Table of mean nearest-neighbour distance, formation energy and density for crystals that contain niobium

I calculated the mean nearest-neighbour distance, formation energy and density for 14 crystals that contain niobium with PBE, using Quantum ESPRESSO, and list the results below.

```
crystal     structure  mean nearest-neighbour distance (Å)  formation energy (eV/atom)  density (g/cm³)
HfTi2NbO8        Pmmm                                 2.01                      -2.980            5.906
Na2TaNbO6          C2                                 2.05                      -2.521            4.933
NbPb2BiO6        Pmm2                                 2.09                      -1.648            7.612
NaLiNbO2         P3m1                                 2.12                      -1.669            3.968
Nb3VCN3          Pmm2                                 2.14                      -0.888            7.608
TiNb2C3          Immm                                 2.20                      -0.740            6.841
HfNb2CN2        P-3m1                                 2.22                      -1.143            9.886
HfNb2Mo2C5       Imm2                                 2.22                      -0.404            9.201
NbVCS             R3m                                 2.23                      -0.749            6.108
ZrHfNbN3         Imm2                                 2.23                      -1.506            9.677
ZrNbCN           P3m1                                 2.25                      -1.057            7.429
TaNbCu2S6      Pmc2_1                                 2.29                      -0.770            4.885
Nb6SiAs          Pm-3                                 2.62                      -0.373            8.144
Nb6AlIn          Pm-3                                 2.64                      -0.084            7.990
```

The mean nearest-neighbour distance is largest for Nb6AlIn and smallest for HfTi2NbO8. I see a general tendency for mean nearest-neighbour distance and formation energy to increase together.

ZrNbCN and TiNb2C3 go against this: ZrNbCN has the larger mean nearest-neighbour distance of the two (2.25 Å against 2.20 Å), yet its formation energy is lower (-1.057 eV/atom against -0.740 eV/atom). Another case I noted: the mean nearest-neighbour distance of ZrHfNbN3 is larger than that of Nb3VCN3 (2.23 Å and 2.14 Å), while its formation energy, at -1.506 eV/atom, is lower than the -0.888 eV/atom I obtained for Nb3VCN3.

Calculations of this kind do not show whether all of these crystals can be made, and some of them exist only on paper.